**Calculated volume per atom, net spin moment per atom and density of crystals that contain copper**

Calculations with vdW-DF-cx in SIESTA 5.4.2 give the volume per atom, net spin moment per atom and density listed below for 10 crystals that contain copper. The mean atomic mass is given by the formula of each crystal and does not come from the calculations.

```
crystal           volume per atom (Å³)  net moment per atom (μB)  density (g/cm³)  mean atomic mass (u)
NiCuO2 (C2/m)                    10.20                      0.00              6.3                    39
FeCu (P4/mmm)                    11.42                      1.29              8.7                    60
RbVCuN2 (P-4m2)                  15.91                      0.18              4.8                    46
MnCuO2 (P-1)                     11.14                      0.00              5.6                    38
CoCu2 (I4/mmm)                   11.18                      0.52              9.2                    62
RbMnCuN2 (P-4m2)                 15.97                      0.58              4.8                    46
InCuF4 (R-3m)                    12.55                      0.02              5.6                    42
FeCoCuPd (Pmmm)                  12.18                      1.22              9.7                    71
TlCuF4 (R-3m)                    13.24                      0.07              7.2                    57
FeCuO2 (C2/m)                    10.96                      0.00              5.7                    38
```

For the 3 crystals that contain iron, the net spin moment per atom averages 0.84 μB. The other crystals average 0.20 μB. As a general tendency, the net spin moment per atom is larger where the mean atomic mass is higher. The tendency does not hold for every pair. For TlCuF4, the mean atomic mass is higher than for RbMnCuN2 (57 u and 46 u), but the net spin moment per atom is smaller (0.07 μB and 0.58 μB).